Data set: surface energy and mean nearest-neighbour distance of films with (11-20) faces

Each row of the table corresponds to one of 13 films with (11-20) faces and gives its surface energy and mean nearest-neighbour distance. The values were calculated with EAM using LAMMPS.

```
crystal           crystal structure   film  surface energy (J/m²)  mean nearest-neighbour distance (Å)
Ag(11-20)                  P6_3/mmc  7.2 Å                  1.080                               2.8091
AlAg(11-20)                 WC type  7.3 Å                  1.120                               2.7571
FePd(11-20)                    R-3m  4.0 Å                  1.848                               2.5480
Al2Cu(11-20)              CdI2 type  5.7 Å                  1.256                               2.5226
Cu3Au(11-20)                   R-3m  6.7 Å                  1.553                               2.5202
CoCu2Ag(11-20)                P-6m2  3.9 Å                  1.545                               2.5094
Ni2Pd(11-20)                  P-3m1  6.5 Å                  1.780                               2.4896
Co2NiPd(11-20)                 R-3m  6.4 Å                  1.927                               2.4763
FeCo(11-20)                    R-3m  7.5 Å                  2.015                               2.4625
Co2Ni3Cu2(11-20)                R3m  3.7 Å                  2.048                               2.4598
Ni(11-20)                       hcp  5.0 Å                  2.027                               2.4593
CoNiCu(11-20)                  P3m1  3.8 Å                  2.037                               2.4591
AlNi(11-20)                    P3m1  8.2 Å                  1.594                               2.4483
```

Across the table, crystals with a larger mean nearest-neighbour distance tend to have a lower surface energy, although the trend is not strict. Set against AlNi(11-20), FeCo(11-20) breaks the pattern: with 2.4625 Å its mean nearest-neighbour distance is larger than the 2.4483 Å of AlNi(11-20), but with 2.015 J/m² its surface energy is higher than the 1.594 J/m² of AlNi(11-20).

The same kind of departure appears when FePd(11-20) is compared with CoCu2Ag(11-20). The mean nearest-neighbour distance of FePd(11-20) is larger, at 2.5480 Å versus 2.5094 Å, while its surface energy is higher, at 1.848 J/m² versus 1.545 J/m². For the 3 crystals that contain silver, the mean surface energy comes to 1.248 J/m², against 1.808 J/m² for the other entries. Among the crystals listed, the highest surface energy belongs to Co2Ni3Cu2(11-20) (2.048 J/m²) and the lowest surface energy to Ag(11-20) (1.080 J/m²). With mean nearest-neighbour distances of 2.4598 Å and 2.4483 Å, Co2Ni3Cu2(11-20) and AlNi(11-20) are almost alike in this respect, yet their surface energies differ clearly, at 2.048 J/m² and 1.594 J/m².